Using the unnamed code with PBE, the density of states near the Fermi level, maximum shift of a host atom and outward shift of the neighbours were calculated for 10 nickel vacancies, and the results are collected in the table below.

\begin{tabular}{lrrrrr}
\hline
crystal & crystal structure & defect & DOS within 0.4 eV of the Fermi level (states/eV per atom) & max. shift of a host atom (Å) & mean outward shift of neighbours (Å) \\
\hline
Co2NiSi6 & I4/mmm & Ni vacancy, cell of 35 atoms & 0.272 & 0.090 & -0.1 \\
Al2CoNi & P4/mmm & Ni vacancy, cell of 31 atoms & 0.462 & 0.051 & -0.1 \\
Ni5Pt3Si8 & Cm & Ni vacancy (site 4 of 4), cell of 31 atoms & 0.301 & 0.230 & 0.0 \\
CoNiSi4 & Imma & Ni vacancy (site 2 of 2), cell of 23 atoms & 0.254 & 0.241 & 0.0 \\
NiPtSi2 & Pmn2\_1 & Ni vacancy, cell of 31 atoms & 0.306 & 0.131 & 0.0 \\
Ni2B & I4/mcm & Ni vacancy, cell of 23 atoms & 0.644 & 0.139 & 0.0 \\
FeNi4 & I4/m & Ni vacancy, cell of 29 atoms & 1.163 & 0.074 & 0.0 \\
NiPt3 & Cu3Au type & Ni vacancy, cell of 31 atoms & 1.412 & 0.022 & 0.0 \\
NiSb & NiAs type & Ni vacancy, cell of 47 atoms & 0.604 & 0.066 & 0.0 \\
Fe3CoNi3Pt5 & P2/m & Ni vacancy (next to 1 Co, 4 Fe and 7 Pt), cell of 23 atoms & 0.867 & 0.036 & 0.0 \\
\hline
\end{tabular}

In most cases, a crystal with a higher density of states near the Fermi level has a smaller maximum shift of a host atom. The Ni vacancy in Ni2B departs from this tendency: its density of states near the Fermi level is higher than that of the Ni vacancy in Co2NiSi6 (0.644 states/eV per atom against 0.272 states/eV per atom), yet its maximum shift of a host atom is larger (0.139 Å against 0.090 Å). For the crystals that contain silicon, 4 in total, the mean maximum shift of a host atom is 0.173 Å. For the rest it is 0.065 Å. The maximum shift of a host atom ranges from 0.022 Å for the Ni vacancy in NiPt3 up to 0.241 Å for the Ni vacancy in CoNiSi4.